Results for films with (11-20) faces that contain carbon: mean nearest-neighbour distance, work function and surface energy

For 10 films with (11-20) faces that contain carbon, the mean nearest-neighbour distance, work function and surface energy were computed with VASP using PBEsol. The values are collected in the table below.

| crystal | crystal structure | film | mean nearest-neighbour distance (Å) | work function (eV) | surface energy (J/m²) |
|---|---|---|---|---|---|
| SnC(11-20) | R-3m | 5.3 Å | 1.7913 | 4.00 | 0.7 |
| TaSiC2(11-20) | P6_3mc | 4.8 Å | 1.8771 | 4.27 | 2.0 |
| ZrSiC2(11-20) | R3m | 4.9 Å | 1.9290 | 3.65 | 1.8 |
| Si3GeC2(11-20) | P3m1 | 8.1 Å | 1.9321 | 4.58 | 0.9 |
| GePbC(11-20) | P-3m1 | 7.7 Å | 2.0023 | 4.32 | 0.9 |
| VC(11-20) | WC type | 9.8 Å | 2.0120 | 3.82 | 2.8 |
| TiMoC(11-20) | P3m1 | 4.5 Å | 2.0245 | 3.60 | 3.2 |
| HfWCN(11-20) | P3m1 | 5.9 Å | 2.0710 | 4.15 | 3.0 |
| TaNbC(11-20) | P3m1 | 7.8 Å | 2.1120 | 3.56 | 3.5 |
| Zr2Hf2CN3(11-20) | P-3m1 | 6.3 Å | 2.1385 | 3.71 | 3.0 |

Crystals with a higher surface energy tend to have a larger mean nearest-neighbour distance as well. A comparison of TaSiC2(11-20) with GePbC(11-20) runs the other way. With 2.0 J/m² against 0.9 J/m², the surface energy of TaSiC2(11-20) is higher, while its mean nearest-neighbour distance, 1.8771 Å against 2.0023 Å, is smaller. At the upper end of the surface energy values stands TaNbC(11-20) with 3.5 J/m². The lower end is held by SnC(11-20), with 0.7 J/m².